Crystals that contain silver and their calculated densities

Listed below are the densities of 20 crystals that contain silver. The values were calculated with VASP at the TPSS level. The mean atomic mass is not a calculated result but follows directly from the chemical formula.

| crystal | structure | mean atomic mass (u) | density (g/cm³) |
|---|---|---|---|
| AgPt | R-3m | 151 | 15.8 |
| AgAu2 | Cmmm | 167 | 15.6 |
| ZnAg3 | Cu3Au type | 97 | 9.9 |
| InAg | CsCl type | 111 | 9.0 |
| ScAgO3 | P6_3cm | 40 | 5.3 |
| AgMo3 | Cu3Au type | 99 | 10.5 |
| AgPb | P4/mmm | 158 | 11.2 |
| InAgSn2 | P-6m2 | 115 | 7.3 |
| LiAg | CsCl type | 57 | 6.2 |
| AgW | Cmmm | 146 | 14.7 |
| InAg4Au2Sn | P3m1 | 132 | 11.6 |
| AgRe | Cmmm | 147 | 15.4 |
| Ag3Pb | Cu3Au type | 133 | 11.2 |
| AgPt | CsCl type | 151 | 15.6 |
| AgPb3 | Cu3Au type | 182 | 11.1 |
| TiAg | P4/nmm | 78 | 7.6 |
| MgGaAgPt | F-43m | 99 | 10.1 |
| AgGaS2 | P3m1 | 60 | 5.3 |
| ScAg | CsCl type | 76 | 6.4 |
| InAgO2 | R-3m | 64 | 7.0 |

A broad positive correlation between mean atomic mass and density is observed, with a higher mean atomic mass mostly going together with a higher density. This tendency is not followed by AgPb3 and AgRe. Although the mean atomic mass of AgPb3 is higher (182 u against 147 u), its density of 11.1 g/cm³ is lower than the 15.4 g/cm³ of AgRe. Although the atoms of AgPb3 are heavier than those of AgRe, a lower density is obtained for AgPb3, because they take up more room (27.21 Å³ against 15.84 Å³ per atom). The 3 crystals that contain platinum show a mean density of 13.8 g/cm³, compared with 9.7 g/cm³ for the remaining ones.